Data set: crystals that contain lanthanum and their mean nearest-neighbour distance and band gap

The mean nearest-neighbour distance and band gap of 14 crystals that contain lanthanum are given below. These values come from calculations with TM in VASP 6.6.1. The mean atomic mass is not a calculated result. It follows directly from the chemical formula.

```
crystal     structure  mean nearest-neighbour distance (Å)  band gap (eV)  mean atomic mass (u)
La4SnPb3O4       I4mm                                2.645          0.000                   113
LaSnO          P4/nmm                                2.610          0.000                    91
La2SnPbO2        P4mm                                2.636          0.000                   106
LaWO4            Cmmm                                2.034          0.000                    64
LaZnSi       P6_3/mmc                                2.692          0.000                    77
LaPbO          P4/nmm                                2.659          0.000                   121
La4Sn3PbO4       I4mm                                2.621          0.000                    99
LaSiO            R-3m                                2.402          0.514                    61
LaLuNb2S8         I-4                                2.388          1.066                    63
La2MgTiO6         R-3                                2.060          3.327                    45
Ba2LaTaO6        C2/m                                2.183          3.632                    69
La2MgSiO6         R-3                                1.966          3.813                    43
LaNbO4         I4_1/a                                1.977          4.253                    49
La2MgHfO6         R-3                                2.127          4.496                    58
```

A tendency appears when we sort by the mean atomic mass. As the mean atomic mass becomes higher, the mean nearest-neighbour distance mostly becomes larger. An example against the trend is La2SnPbO2 compared with LaZnSi. With 106 u against 77 u, La2SnPbO2 has the higher mean atomic mass. Its mean nearest-neighbour distance, however, is smaller: 2.636 Å against 2.692 Å. Of all the crystals, LaZnSi has the largest mean nearest-neighbour distance, with 2.692 Å. At the other end stands La2MgSiO6, with 1.966 Å.